### Crystals that contain aluminium: band gap and formation energy

This record gives calculated band gap and formation energy for 8 crystals that contain aluminium. The calculations were run in ABINIT 10.8.3 with PBE. Unlike the other columns, the mean atomic mass came directly from the composition.

| crystal | mean atomic mass (u) | band gap (eV) | formation energy (eV/atom) |
|---|---|---|---|
| Al3Ni3CuPt (P4mm) | 64.46 | 0.0 | -0.5830 |
| TiTaAl9W (Fmm2) | 54.62 | 0.0 | -0.3004 |
| Nb4AlTe8 (F-43m) | 109.19 | 0.0 | -0.4335 |
| Ta4AlC3 (P6_3/mmc) | 98.35 | 0.0 | -0.6340 |
| Al5Ga3N8 (P-4) | 28.51 | 3.0 | -1.0438 |
| YAl4GaN6 (P3m1) | 29.22 | 2.4 | -1.1327 |
| Al3Co3CuPt (P4mm) | 64.55 | 0.0 | -0.4827 |
| AlCoCu2 (P2/m) | 53.25 | 0.0 | -0.1487 |

The highest formation energy in the table belonged to AlCoCu2, at -0.1487 eV/atom, and the lowest to YAl4GaN6, at -1.1327 eV/atom. A larger band gap mostly went together with a lower formation energy. Al5Ga3N8 and YAl4GaN6 went against this trend. Al5Ga3N8 had the larger band gap of the two (3.0 eV against 2.4 eV), yet its formation energy was higher: -1.0438 eV/atom against -1.1327 eV/atom. Of the entries, 3 contain copper. Their mean formation energy was -0.4048 eV/atom, against -0.7089 eV/atom for the others.